# Shear modulus, density and lattice parameter c for a set of crystals of space group Cc that contain sulfur

All shear modulus, density and lattice parameter c values in the following table come from PET-OMAD-S calculations in UPET. The table covers 13 crystals of space group Cc that contain sulfur.

```
crystal	shear modulus (GPa)	density (g/cm³)	c (Å)
SiS2	17.52	2.2	9.65
CdAg2SnTe3S	13.22	5.9	8.82
MgAg2SnTe3S	12.83	5.4	8.79
Cu2HgPbSeS3	15.97	6.6	7.91
AgHgPS3	15.61	5.7	7.60
In2S3	12.49	4.2	7.34
GaInS3	17.05	3.9	7.21
AlInS3	17.06	3.3	7.20
Ga2TeSeS	18.30	4.7	7.13
AlGaTeS2	19.83	3.8	7.06
Ga2S3	25.32	3.7	7.01
Al2S3	26.73	2.4	6.98
GaCuSeS	30.12	5.1	6.58
```

A larger lattice parameter c tends to come with a lower shear modulus here, although the pattern is not strict. Not every pair fits. The shear modulus of SiS2 is higher than that of In2S3 (17.52 GPa against 12.49 GPa), although the lattice parameter c of SiS2 is larger (9.65 Å against 7.34 Å). Moving one element down its group gives Al2S3 26.73 GPa, Ga2S3 25.32 GPa, In2S3 12.49 GPa. The shear modulus decreases throughout.